Values of mean nearest-neighbour distance and surface energy are given for 13 films with (001) faces. They were obtained from SevenNet-0 calculations run in SevenNet.

\begin{tabular}{lrrrr}
\hline
crystal & crystal structure & film & mean nearest-neighbour distance (Å) & surface energy (J/m²) \\
\hline
RbReO4(001) & I4\_1/a & 13.0 Å & 1.9603 & 0.146 \\
Mg2Cd(001) & Cmcm & 10.1 Å & 3.0516 & 0.493 \\
SrSi(001) & Cmcm & 10.1 Å & 2.8194 & 0.509 \\
CdO(001) & rock salt & 9.6 Å & 2.3812 & 0.518 \\
TiSe(001) & Pnma & 9.3 Å & 2.5112 & 0.652 \\
ZrTiO4(001) & P2/c & 5.1 Å & 1.9228 & 0.897 \\
MnCu5(001) & P2/m & 6.3 Å & 2.5507 & 1.075 \\
HfSO(001) & P2\_13 & 11.3 Å & 2.1850 & 1.289 \\
HfNb2O6(001) & P4\_2/mnm & 4.5 Å & 1.9622 & 1.362 \\
Ta2NbSi6(001) & C222 & 13.1 Å & 2.5582 & 1.558 \\
Zr2Cu(001) & I4/mmm & 5.5 Å & 2.7678 & 1.826 \\
NiB(001) & Cmcm & 5.9 Å & 1.8814 & 1.905 \\
AlCo(001) & P2\_13 & 11.4 Å & 2.3752 & 2.071 \\
\hline
\end{tabular}

The mean nearest-neighbour distance is largest for Mg2Cd(001) and smallest for NiB(001), at 3.0516 Å and 1.8814 Å respectively. No clear relation between surface energy and mean nearest-neighbour distance appears in this table.